Below are band gaps of 12 crystals of four elements. None of the values is measured. They were computed in VASP with HSE06. The geometries are PBE-relaxed. The mean atomic mass is not a calculated result. It follows from the formula.

```
crystal      structure  band gap (eV)  mean atomic mass (u)
K2Au2I3Cl3        Fmm2           0.89                  95.9
Zn2Cd2HgSe5       P3m1           0.93                  95.1
TiFeBi2O6         Amm2           1.87                  61.8
NaAgH2S2          Pccm           3.03                  32.8
Rb3NaLi4S4       P-43m           3.21                  36.3
ZrTi2Pb3O9          Pm           3.50                  63.5
K2YAuCl6         Fm-3m           3.56                  57.7
Rb4PdPtF12        R-3m           3.58                  48.4
MgCdCo4O8        F-43m           3.66                  35.7
SrTiAl2O6         Imm2           3.70                  28.5
Ca2ZrTiO6         C2/m           4.26                  31.5
LaSc2AlO6           R3           5.84                  35.2
```

The largest band gap belongs to LaSc2AlO6, at 5.84 eV. The smallest belongs to K2Au2I3Cl3, at 0.89 eV. The mean atomic mass and the band gap tend to move in opposite directions. Crystals with a higher mean atomic mass mostly have a smaller band gap. Rb4PdPtF12 and NaAgH2S2 form an exception. Rb4PdPtF12 has a higher mean atomic mass (48.4 u against 32.8 u). Its band gap is larger all the same (3.58 eV against 3.03 eV).